**Crystals that contain tin: density and volume per atom**

For 6 crystals that contain tin, we calculated the density and volume per atom. The calculations used PET-OMat-S and were carried out in UPET. The mean atomic mass comes from the formula alone, not from the calculations.

| crystal | density (g/cm³) | volume per atom (Å³) | mean atomic mass (u) |
|---|---|---|---|
| Ca3La3Sn2 (Pmmm) | 4.96 | 32.408 | 96.8 |
| Cu4GeSnTe6 (Cm) | 5.89 | 28.475 | 100.9 |
| Co3CuAg2Sn2 (Pmm2) | 9.43 | 15.257 | 86.7 |
| Mg4SiGeSn2N8 (P1) | 4.42 | 12.859 | 34.2 |
| Si3SnC4 (P-43m) | 4.42 | 11.792 | 31.4 |
| SnC7 (P3m1) | 5.08 | 8.283 | 25.3 |

- Of all the crystals here, Ca3La3Sn2 has the largest volume per atom, at 32.408 Å³. SnC7 has the smallest, at 8.283 Å³.
- Look down the table, and a pattern appears. A larger volume per atom generally goes with a higher mean atomic mass.
- Ca3La3Sn2 and Cu4GeSnTe6 break the pattern. The volume per atom of Ca3La3Sn2, 32.408 Å³, is larger than the 28.475 Å³ of Cu4GeSnTe6. Even so, its mean atomic mass is lower: 96.8 u against 100.9 u.